For 14 crystals that contain titanium, the Poisson's ratio, transverse speed of sound and mean nearest-neighbour distance below were computed with PBEsol using VASP.

```
crystal      structure  Poisson's ratio  transverse speed of sound (km/s)  mean nearest-neighbour distance (Å)
Ba2TiSnO6       P4/mmm             0.24                               3.9                                 2.17
TiSi2C3         Cmc2_1             0.29                               5.2                                 1.90
Ti2N             P-31m             0.29                               4.5                                 2.07
Sc2TiB6           R-3m             0.12                               7.5                                 1.99
TiTaRh6          Fm-3m             0.26                               3.6                                 2.70
Ti4Pt4Sn3Pb      P-43m             0.33                               2.3                                 2.66
SrTi2SnO6        Fm-3m             0.27                               4.3                                 2.11
Ti3N2             R-3m             0.30                               4.3                                 2.07
TiAl2Ag          I-4m2             0.30                               3.1                                 2.75
Ti3AlCu2        P4/mmm             0.32                               3.1                                 2.68
TiMoN2        P6_3/mmc             0.24                               5.3                                 2.13
TiRu2Sn        Heusler             0.28                               3.4                                 2.69
TiAl6W          P4/mmm             0.20                               4.2                                 2.68
Ti4Pt4Si3Ge      P-43m             0.32                               2.8                                 2.53
```

The transverse speed of sound is highest for Sc2TiB6, at 7.5 km/s, and lowest for Ti4Pt4Sn3Pb, at 2.3 km/s. Where the transverse speed of sound is higher, the mean nearest-neighbour distance tends to be smaller. TiTaRh6 goes against this: its transverse speed of sound is higher than that of Ti4Pt4Sn3Pb (3.6 km/s against 2.3 km/s), yet its mean nearest-neighbour distance is larger (2.70 Å against 2.66 Å). A further exception concerns TiRu2Sn and Ti4Pt4Si3Ge. Although the transverse speed of sound of TiRu2Sn is higher (3.4 km/s against 2.8 km/s), its mean nearest-neighbour distance is larger (2.69 Å against 2.53 Å).